### Crystals of space group P4/mmm: effective electron mass and band gap

Each row gives effective electron mass and band gap for one of 7 crystals of space group P4/mmm. The numbers were calculated with PBE, using VASP 6.6.1.

```
crystal     electron mass (mₑ)  band gap (eV)
K2SnPbI6                   0.1          0.817
Rb2SnPbI6                  0.1          0.836
Cs2SnPbI6                  0.1          0.867
CaZr2SnS6                  0.2          0.480
CsNb2BiO7                  0.5          1.611
RbLaZr2O6                  0.6          2.965
ZrTi2Pb3O9                 0.8          1.640
```

The band gap tends to follow the effective electron mass. Higher values of one mostly come with higher values of the other. An example against the trend: CaZr2SnS6 has an effective electron mass of 0.2 mₑ, Rb2SnPbI6 one of 0.1 mₑ. The band gap of CaZr2SnS6 is 0.480 eV, which is smaller than 0.836 eV for Rb2SnPbI6. Whether each of these crystals can be made is an open question here. These calculations do not answer it. Some have never been made.